The following 11 point defects in crystals that contain oxygen were calculated with mBJ in VASP 6.6.1, and the table gives their gap between filled and empty levels and maximum atomic spin moment. Structures were taken from a prior relaxation with PBE.

| crystal | crystal structure | defect | gap between filled and empty levels (eV) | max. spin moment of an atom (μB) |
|---|---|---|---|---|
| WTeO6 | R-3 | Ta-doped, +1% biaxial strain in the (0001) plane, cell of 32 atoms | 0.0 | 0.1 |
| MgZn4CdO6 | Cm | F interstitial, cell of 25 atoms | 0.0 | 0.2 |
| NbPO5 | P4/nmm | Ge-doped, cell of 28 atoms | 0.0 | 0.1 |
| In2O3 | Ia-3 | In vacancy (site 2 of 2), cell of 39 atoms | 0.1 | 0.4 |
| Zr3HfO8 | Amm2 | Li interstitial, cell of 25 atoms | 0.2 | 0.2 |
| Zr3TiO8 | I-42m | Li interstitial, cell of 25 atoms | 0.3 | 0.9 |
| TaInO4 | Cmmm | Si-doped, +2% biaxial strain in the (100) plane, cell of 24 atoms | 1.0 | 0.4 |
| ScAlGa2O6 | R3 | Ga vacancy (site 1 of 2), cell of 39 atoms | 1.7 | 0.7 |
| AlGaO3 | R32 | 16.7% N | 3.2 | 0.6 |
| ScGaO3 | R3c | 16.7% N | 3.3 | 0.6 |
| KBe2BO3F2 | R32 | Ge-doped, cell of 36 atoms | 4.8 | 0.5 |

The 3 crystals that contain gallium have a mean gap between filled and empty levels of 2.7 eV. For the others the mean is 0.8 eV. There is a tendency for the maximum atomic spin moment to be larger in crystals whose gap between filled and empty levels is larger, with some exceptions. The tendency does not hold for Ge-doped KBe2BO3F2 compared with the Li interstitial in Zr3TiO8. With a larger gap between filled and empty levels (4.8 eV, against 0.3 eV for the Li interstitial in Zr3TiO8), Ge-doped KBe2BO3F2 has a smaller maximum atomic spin moment, 0.5 μB against 0.9 μB.